Crystals that contain rhenium: density of states near the Fermi level and mean nearest-neighbour distance

Using SIESTA with PBE, the density of states near the Fermi level and mean nearest-neighbour distance were calculated for 7 crystals that contain rhenium. The table shows the results. The mean atomic mass is not a result of the calculations. It follows directly from the formula.

| crystal | mean atomic mass (u) | DOS within 0.2 eV of the Fermi level (states/eV per atom) | mean nearest-neighbour distance (Å) |
|---|---|---|---|
| ReW (CsCl type) | 185.03 | 0.875 | 2.73 |
| Zr2V2ReW (C2/m) | 109.06 | 0.821 | 2.78 |
| Zr2Ta2ReW (C2/m) | 152.40 | 0.635 | 2.85 |
| NiReS4 (P2/m) | 62.19 | 0.589 | 2.32 |
| ZnReS4 (P2/m) | 63.31 | 0.509 | 2.35 |
| CrReS4 (P2/m) | 61.07 | 0.405 | 2.30 |
| ReMoO6 (P4/mmm) | 47.27 | 0.160 | 1.89 |

Zr2Ta2ReW has the largest mean nearest-neighbour distance in the table, 2.85 Å, and ReMoO6 the smallest, 1.89 Å. In most cases, a crystal with a larger mean nearest-neighbour distance also has a higher mean atomic mass. Zr2V2ReW goes against this tendency. Its mean nearest-neighbour distance is larger than that of ReW (2.78 Å against 2.73 Å), yet its mean atomic mass, 109.06 u, is lower than the 185.03 u of ReW.